Data on distance to the site's neighbours and change in volume per atom for silicon-doped crystals

Covered here: 18 silicon-doped crystals, each with its distance to the site's neighbours and change in volume per atom as calculated by MACE-MPA-0 in MACE 0.3.16.

| crystal | crystal structure | defect | mean distance to neighbours (Å) | change in volume (%) |
|---|---|---|---|---|
| AlH3 | R-3c | Si-doped, −1.6% biaxial strain in the (0001) plane, cell of 64 atoms | 1.62 | -0.2 |
| Al2Ga4P3N3 | P3m1 | Si-doped, cell of 36 atoms | 1.78 | -0.5 |
| AlBN2 | R3m | Si-doped, cell of 32 atoms | 2.03 | 5.5 |
| AlGa3P4 | P-43m | Si-doped, cell of 32 atoms | 2.29 | -0.9 |
| Al2GaP3 | P3m1 | Si-doped, cell of 24 atoms | 2.30 | -1.0 |
| Ga2In2AsP3 | R3m | Si-doped, cell of 32 atoms | 2.35 | -0.5 |
| Al4CuRu | R-3m | Si-doped, cell of 24 atoms | 2.38 | -1.5 |
| Ga5SbAs4 | Cm | Si-doped, cell of 30 atoms | 2.40 | -0.3 |
| Al7GaAs8 | P-4m2 | Si-doped, cell of 32 atoms | 2.42 | -1.2 |
| GaSb | zinc blende | Si-doped, cell of 32 atoms | 2.42 | -2.0 |
| Al3InAs4 | P-43m | Si-doped, cell of 32 atoms | 2.47 | 0.3 |
| FeCo | CsCl type | Si-doped, cell of 32 atoms | 2.47 | -0.4 |
| Ga2InSbAs2 | Imm2 | Si-doped, −1% biaxial strain in the (001) plane, cell of 30 atoms | 2.48 | -0.4 |
| Co | fcc | Si-doped, cell of 27 atoms | 2.50 | -0.3 |
| Ga2In2SbAs3 | R3m | Si-doped, cell of 32 atoms | 2.51 | -0.1 |
| InAlSb2 | P3m1 | Si-doped, cell of 36 atoms | 2.54 | -1.4 |
| GaFe3 | Cu3Au type | Si-doped, cell of 32 atoms | 2.55 | -1.0 |
| Al | fcc | Si-doped, cell of 27 atoms | 2.84 | -0.8 |

Here, distance to the site's neighbours and change in volume per atom show no consistent connection. Si-doped AlBN2 has the largest change in volume per atom in the table, at 5.5 %, and Si-doped GaSb the smallest, at -2.0 %.